# Table of maximum atomic spin moment, formation energy and volume per atom for crystals that contain gold

Listed below are 7 crystals that contain gold. Their maximum atomic spin moment, formation energy and volume per atom were calculated in VASP with PBEsol.

<table>
<tr><th>crystal</th><th>max. spin moment of an atom (μB)</th><th>formation energy (eV/atom)</th><th>volume per atom (Å³)</th></tr>
<tr><td>Co3Au (Cu3Au type)</td><td>1.68</td><td>0.1657</td><td>12.1</td></tr>
<tr><td>Mn2CoAu (P4/mmm)</td><td>3.46</td><td>0.0851</td><td>13.5</td></tr>
<tr><td>In2CoAu4Sn (Pmm2)</td><td>1.80</td><td>0.0349</td><td>19.0</td></tr>
<tr><td>MnBe3Au3Hg (R3)</td><td>3.70</td><td>0.0281</td><td>14.0</td></tr>
<tr><td>VAu4 (C2/m)</td><td>1.94</td><td>-0.0214</td><td>16.3</td></tr>
<tr><td>MnAu5 (Cmmm)</td><td>3.99</td><td>-0.0233</td><td>16.6</td></tr>
<tr><td>KEuAu2As2 (P-3m1)</td><td>6.44</td><td>-0.6942</td><td>24.7</td></tr>
</table>

On the whole, the larger the maximum atomic spin moment, the lower the formation energy. Against the trend, Mn2CoAu has a larger maximum atomic spin moment than In2CoAu4Sn, 3.46 μB against 1.80 μB, while its formation energy of 0.0851 eV/atom is higher than the 0.0349 eV/atom of In2CoAu4Sn. Mean formation energy: 0.0952 eV/atom for the 3 crystals that contain cobalt, -0.1777 eV/atom for the rest. Of all entries, Co3Au has the highest formation energy and KEuAu2As2 the lowest formation energy, with 0.1657 eV/atom and -0.6942 eV/atom.

Some of these crystals exist only on paper, and calculations of this kind cannot tell whether they can be made.